**Computed elastic constant C44 and mean nearest-neighbour distance of crystals that contain mercury**

The table below covers 20 crystals that contain mercury. Its columns give the elastic constant C44 and mean nearest-neighbour distance. None of these values was measured. They come from MACE-MPA-0 calculations in MACE.

\begin{tabular}{lrrr}
\hline
crystal & structure & C44 (GPa) & mean nearest-neighbour distance (Å) \\
\hline
Mg3HgTe2SeS & P3m1 & 13 & 2.65 \\
Mg2HgSeS2 & P3m1 & 12 & 2.53 \\
Zn3HgO4 & P3m1 & 10 & 2.03 \\
Al4FeHgSe8 & F-43m & 36 & 2.55 \\
Mg3Hg5SeS7 & P3m1 & 13 & 2.54 \\
MnCuHg2 & P4/mmm & 36 & 2.83 \\
AlGaHgO4 & R3m & 28 & 1.98 \\
Hg2PbS3 & P-3m1 & 4 & 2.83 \\
MgHg4S5 & R3m & 13 & 2.56 \\
MgZn2HgS4 & P3m1 & 17 & 2.41 \\
Hg4SeS3 & P3m1 & 12 & 2.61 \\
KNi2Hg9 & P6/mmm & 10 & 2.87 \\
LiHgAs3O6 & R3 & 5 & 1.85 \\
Ni3HgC & Pm-3m & 59 & 2.09 \\
Be2CdHgS4 & P3m1 & 22 & 2.23 \\
Mn3Al5Cu3Hg & P4mm & 70 & 2.59 \\
ZnHgSe2 & P3m1 & 14 & 2.55 \\
ZnHg2S3 & P3m1 & 15 & 2.47 \\
NiCu2Hg & P4/mmm & 66 & 2.68 \\
Zn5HgTeS5 & P3m1 & 14 & 2.41 \\
\hline
\end{tabular}

Knowing the mean nearest-neighbour distance of a crystal in this table does not tell you much about its elastic constant C44.